Films that contain titanium: band gap, ionisation energy and electron affinity

The table lists the band gap, ionisation energy and electron affinity of 17 films that contain titanium. All values were calculated with PBEsol in GPAW. The crystal structures were relaxed beforehand with PBE.

| crystal | crystal structure | film | band gap (eV) | ionisation energy (eV) | electron affinity (eV) |
|---|---|---|---|---|---|
| MgTi2O5(010) | Cmcm | 9.8 Å | 2.476 | 7.630 | 5.15 |
| TiGeO4(010) | Cmmm | 9.8 Å | 0.568 | 7.522 | 6.95 |
| TiSiC2(11-20) | P6_3mc | 8.1 Å | 0.570 | 4.266 | 3.70 |
| ZrHfTi2O8(100) | I-4m2 | 10.2 Å | 2.849 | 7.165 | 4.32 |
| TiSnS4(110) | Imma | 10.2 Å | 0.813 | 6.290 | 5.48 |
| TiGe2O6(001) | C2 | 17.6 Å | 3.888 | 8.162 | 4.27 |
| TiSnO4(100) | Cmmm | 10.0 Å | 0.815 | 7.545 | 6.73 |
| ZrTiO4(100) | I-4m2 | 7.8 Å | 2.820 | 6.920 | 4.10 |
| TiSiO4(100) | Cmmm | 12.6 Å | 1.228 | 7.619 | 6.39 |
| Ti2SO3(100) | – | 9 Å, S at the surface | 0.173 | 6.304 | 6.13 |
| TiSnPb2O6(100) | I4/m | 11.4 Å | 1.894 | 5.901 | 4.01 |
| Zr3Ti3Se4O8(001) | – | 8 Å, Se at the surface | 0.990 | 6.202 | 5.21 |
| HfTiO4(001) | P2/c | 5.1 Å | 2.689 | 6.128 | 3.44 |
| HfTiC2(10-10) | R-3m | 3.7 Å | 0.401 | 3.976 | 3.58 |
| TiO2(001) | I4_1/amd | 12.1 Å | 1.395 | 6.265 | 4.87 |
| Ba2TiO4(001) | I4/mmm | 13.5 Å | 1.817 | 3.292 | 1.47 |
| Ti2Ge3O10(001) | – | 7 Å, Ti at the surface | 1.393 | 5.441 | 4.05 |

A higher ionisation energy usually means a larger electron affinity in this table. The link is a tendency, not an exact one. Compare TiGe2O6(001) with Ti2SO3(100). The ionisation energy of TiGe2O6(001) is higher, 8.162 eV against 6.304 eV. But the electron affinity of TiGe2O6(001) is smaller, 4.27 eV against 6.13 eV. Likewise, compare ZrTiO4(100) with Zr3Ti3Se4O8(001). The ionisation energy of ZrTiO4(100) is 6.920 eV, and that of Zr3Ti3Se4O8(001) is 6.202 eV. The higher ionisation energy belongs to ZrTiO4(100). The electron affinity of ZrTiO4(100) is nevertheless smaller, with 4.10 eV against 5.21 eV. Split the table into two groups. The 14 crystals that contain oxygen average 6.578 eV in ionisation energy. The rest average 4.844 eV.